## Calculated minimum direct gaps for crystals that contain tin

The minimum direct gaps shown here were calculated for 8 crystals that contain tin with PySCF at the LDA level. All structures were taken from an earlier relaxation with PBE. Mean atomic mass follows from the formula alone and is not a result of the calculations.

\begin{tabular}{lrrr}
\hline
crystal & structure & minimum direct gap (eV) & mean atomic mass (u) \\
\hline
GeSn4Te4Se & R3m & 0.37 & 114 \\
TiSnPb2O6 & P4/mmm & 2.07 & 68 \\
SnSeS & Imma & 0.30 & 77 \\
Si7SnC8 & P3m1 & 2.68 & 26 \\
Hg4GeSnSe8 & C2 & 0.21 & 116 \\
K2SnCl6 & Fm-3m & 2.12 & 46 \\
K2Si2Sn2O7 & P-3m1 & 3.11 & 37 \\
Sn2SeS & Pmn2\_1 & 0.95 & 87 \\
\hline
\end{tabular}

At 3.11 eV, the minimum direct gap of K2Si2Sn2O7 is the largest in the table. At 0.21 eV, that of Hg4GeSnSe8 is the smallest. For most crystals, the larger the minimum direct gap, the lower the mean atomic mass.

GeSn4Te4Se and SnSeS go against this. GeSn4Te4Se has the larger minimum direct gap (0.37 eV against 0.30 eV), yet its mean atomic mass, 114 u, is higher than that of SnSeS, 77 u. The mean minimum direct gap is 0.46 eV among the 4 crystals that contain selenium and 2.50 eV among the others.